# Summary of mean nearest-neighbour distance, density and minimum direct gap across crystals that contain silver

This table holds mean nearest-neighbour distance, density and minimum direct gap of 8 crystals that contain silver, each computed with revTPSS using VASP.

| crystal | mean nearest-neighbour distance (Å) | density (g/cm³) | minimum direct gap (eV) |
|---|---|---|---|
| VAg3O4 (C2/c) | 1.928 | 6.423 | 1.114 |
| TaAgO3 (R-3c) | 2.082 | 9.179 | 1.897 |
| AlAgTe2 (I-42d) | 2.672 | 5.316 | 1.395 |
| Cs2YAgI6 (Fm-3m) | 3.263 | 4.632 | 2.938 |
| LuAgS2 (R-3m) | 2.658 | 7.586 | 2.097 |
| Ag3P (ReO3 type) | 2.374 | 5.498 | 1.189 |
| Cs2YAgCl6 (Fm-3m) | 2.879 | 3.610 | 4.308 |
| Cs2AgAsBr6 (Fm-3m) | 2.927 | 4.679 | 1.942 |

The mean nearest-neighbour distance ranges from 1.928 Å for VAg3O4 to 3.263 Å for Cs2YAgI6. Where the density is higher, the mean nearest-neighbour distance is smaller in most cases. TaAgO3 and VAg3O4 run against this: TaAgO3 has the higher density (9.179 g/cm³ against 6.423 g/cm³), yet its mean nearest-neighbour distance is larger, 2.082 Å against 1.928 Å.